### Summary: maximum gap near the Fermi level and maximum atomic spin moment of point defects in crystals that contain nitrogen

Using VASP with PBE+D3, I calculated the maximum gap near the Fermi level and maximum atomic spin moment of 7 point defects in crystals that contain nitrogen, and these are the values. The geometries used here had been relaxed with PBEsol in advance.

```json
[
  {"crystal": "BN", "crystal structure": "wurtzite", "defect": "Hg-doped, cell of 36 atoms", "max. gap near the Fermi level (eV)": 4.191, "max. spin moment of an atom (μB)": 0.153},
  {"crystal": "Si5GeN8", "crystal structure": "I-4", "defect": "Si vacancy (site 1 of 2), cell of 27 atoms", "max. gap near the Fermi level (eV)": 2.967, "max. spin moment of an atom (μB)": 0.480},
  {"crystal": "Si3N4", "crystal structure": "I-43d", "defect": "C-doped, cell of 28 atoms", "max. gap near the Fermi level (eV)": 2.439, "max. spin moment of an atom (μB)": 0.345},
  {"crystal": "Al5GaN6", "crystal structure": "P31m", "defect": "20% Cd", "max. gap near the Fermi level (eV)": 2.347, "max. spin moment of an atom (μB)": 0.158},
  {"crystal": "Si2GeN4", "crystal structure": "P2_1/m", "defect": "O-doped, cell of 28 atoms", "max. gap near the Fermi level (eV)": 1.968, "max. spin moment of an atom (μB)": 0.320},
  {"crystal": "Si2N2O", "crystal structure": "Cmc2_1", "defect": "N vacancy, cell of 29 atoms", "max. gap near the Fermi level (eV)": 1.820, "max. spin moment of an atom (μB)": 0.144},
  {"crystal": "Ge3N4", "crystal structure": "P31c", "defect": "C-doped, cell of 28 atoms", "max. gap near the Fermi level (eV)": 0.995, "max. spin moment of an atom (μB)": 0.394}
]
```

There is no clear pattern connecting the maximum atomic spin moment with the maximum gap near the Fermi level in these data. The Si vacancy in Si5GeN8 has the largest maximum atomic spin moment in the table (0.480 μB), and the N vacancy in Si2N2O has the smallest maximum atomic spin moment (0.144 μB). Split by whether they contain germanium, the crystals give mean maximum atomic spin moments of 0.398 μB (the 3 that do) and 0.200 μB (the rest).